# Results for crystals of space group I4/mmm that contain hydrogen: density and band gap

Below you will find density and band gap of 13 crystals of space group I4/mmm that contain hydrogen. The numbers come from PBEsol calculations run in VASP 6.6.1.

```json
[
  {"crystal": "Pb8Sb4H2O", "density (g/cm³)": 9.3, "band gap (eV)": 0.00},
  {"crystal": "ZnPb2H6", "density (g/cm³)": 8.0, "band gap (eV)": 0.00},
  {"crystal": "NbH", "density (g/cm³)": 7.9, "band gap (eV)": 0.00},
  {"crystal": "MgPb2H6", "density (g/cm³)": 7.0, "band gap (eV)": 0.00},
  {"crystal": "HfTi3H8", "density (g/cm³)": 6.2, "band gap (eV)": 0.00},
  {"crystal": "ZrH2", "density (g/cm³)": 5.8, "band gap (eV)": 0.00},
  {"crystal": "SnH2", "density (g/cm³)": 5.5, "band gap (eV)": 0.00},
  {"crystal": "Ba8P4H2O", "density (g/cm³)": 4.7, "band gap (eV)": 0.55},
  {"crystal": "ZrTi3H8", "density (g/cm³)": 4.5, "band gap (eV)": 0.00},
  {"crystal": "Cs2MgH2F2", "density (g/cm³)": 4.2, "band gap (eV)": 3.61},
  {"crystal": "SrCaGa2H2F8", "density (g/cm³)": 3.8, "band gap (eV)": 4.53},
  {"crystal": "Rb3CrH6", "density (g/cm³)": 3.1, "band gap (eV)": 1.80},
  {"crystal": "Li2NiH4", "density (g/cm³)": 2.3, "band gap (eV)": 0.37}
]
```

Sorting by band gap mostly sorts by density in reverse: crystals with a larger band gap generally show a lower density. Compare Cs2MgH2F2 with Li2NiH4: Cs2MgH2F2 has the larger band gap, 3.61 eV against 0.37 eV, and still its density is higher, 4.2 g/cm³ against 2.3 g/cm³. The density is highest for Pb8Sb4H2O, at 9.3 g/cm³, and lowest for Li2NiH4, at 2.3 g/cm³.